**Ionisation energy and net spin moment per atom for a set of films that contain vanadium**

We calculated the ionisation energy and net spin moment per atom for 6 films that contain vanadium using r2SCAN in the unnamed plane-wave code, and the results are gathered in the table.

```
crystal        crystal structure    film  ionisation energy (eV)  net moment per atom (μB)
V2Mn2O7(010)                C2/m  12.8 Å                    5.21                     0.909
NbVO4(110)                I4_1md   7.0 Å                    5.38                     0.333
Mg4VO5(001)                 I4/m   8.5 Å                    1.85                     0.300
MgVO3(010)                  Cmcm   5.1 Å                    5.09                     0.200
VTl2CS(11-20)              P-6m2   3.5 Å                    3.71                     0.200
HfVO4(010)                  Cmmm   6.6 Å                    5.38                     0.167
```

In this table the net spin moment per atom and the ionisation energy show no clear relation to each other. The net spin moment per atom spans a range from 0.167 μB for HfVO4(010) up to 0.909 μB for V2Mn2O7(010), which mark the smallest and largest values in the set.